## Table of formation energies: crystals that contain zirconium

The table lists formation energies for 9 crystals that contain zirconium, calculated with RPA@r2SCAN in VASP. All crystal structures had first been relaxed with HSE06. The mean atomic mass is derived from the formula alone.

```
crystal             structure  mean atomic mass (u)  formation energy (eV/atom)
ZrO2                   rutile                    41                       -3.63
Ca2ZrO4                I4/mmm                    34                       -3.30
ZrTi3Ni4Ge4             P-43m                    63                       -0.70
ZrO2                 I4_1/amd                    41                       -3.62
ZrGeO3       cubic perovskite                    42                       -2.12
ZrO2                     Pbcn                    41                       -3.65
Ba2ZrSnO6               Fm-3m                    58                       -3.09
ZrO2                 fluorite                    41                       -3.65
Zr3SnO8                 I-42m                    43                       -3.20
```

A higher formation energy tends to go with a higher mean atomic mass. Ca2ZrO4 and ZrO2 (Pbcn) break the pattern. The formation energy of Ca2ZrO4 is higher (-3.30 eV/atom against -3.65 eV/atom), but its mean atomic mass is lower (34 u against 41 u).